## Calculated effective electron mass and formation energy of crystals of space group Cm

For 12 crystals of space group Cm, the effective electron mass and formation energy were computed at the r2SCAN level with VASP. The results are collected in the table.

```
crystal         electron mass (mₑ)  formation energy (eV/atom)
HfSnSO3                       0.43                     -2.2763
ZnHgSnTe3                     0.38                     -0.2282
Al4InSb2P3                    0.37                     -0.4390
Al5InSbAs3P2                  0.33                     -0.5204
Cd3HgPb2Te4Se2                0.27                     -0.4783
Ge3Sb2Te3Se3                  0.19                     -0.0958
AlGaInAsP2                    0.15                     -0.4965
Zn3Cd5Te2Se2S4                0.13                     -0.7213
AlGa4SbAs4                    0.06                     -0.4278
Zn2BeHg3Se6                   0.05                     -0.4868
AlGa3InSbAs4                  0.05                     -0.3978
Ga6Sb4AsP                     0.04                     -0.2874
```

No systematic connection is found between the effective electron mass and the formation energy of the crystals listed.

Whether each of these crystals can actually be made is not shown by such calculations, and some are known only on paper.